Films that contain antimony: calculated mean nearest-neighbour distance and surface energy

For each of 6 films that contain antimony, we calculated the mean nearest-neighbour distance and surface energy with PET-OMat-S, using UPET 0.3.1.

| crystal | crystal structure | film | mean nearest-neighbour distance (Å) | surface energy (J/m²) |
|---|---|---|---|---|
| Al3Ga2Sb2As3(11-20) | R3m | 8.3 Å | 2.5321 | 0.507 |
| Ge2BiSbTe5(010) | Cm | 12.3 Å | 2.8398 | 0.061 |
| WMoSb2(11-20) | P-6m2 | 7.1 Å | 2.5607 | 0.593 |
| SrBiSbO6(11-20) | P312 | 8.2 Å | 2.0578 | 1.040 |
| AlGaSbAs(010) | Cm | 10.5 Å | 2.5240 | 0.469 |
| Ba3Cd2Sb4(010) | C2/m | 9.9 Å | 3.0398 | 0.460 |

- Ge2BiSbTe5(010) and SrBiSbO6(11-20) mark the lower and upper limits of the surface energy, with 0.061 J/m² and 1.040 J/m² respectively.
- Crystals with a larger mean nearest-neighbour distance tend to have a lower surface energy, though not without exceptions.
- The rule does not hold for every pair. Although WMoSb2(11-20) has the larger mean nearest-neighbour distance (2.5607 Å, compared with 2.5240 Å for AlGaSbAs(010)), its surface energy of 0.593 J/m² is higher than the 0.469 J/m² of AlGaSbAs(010).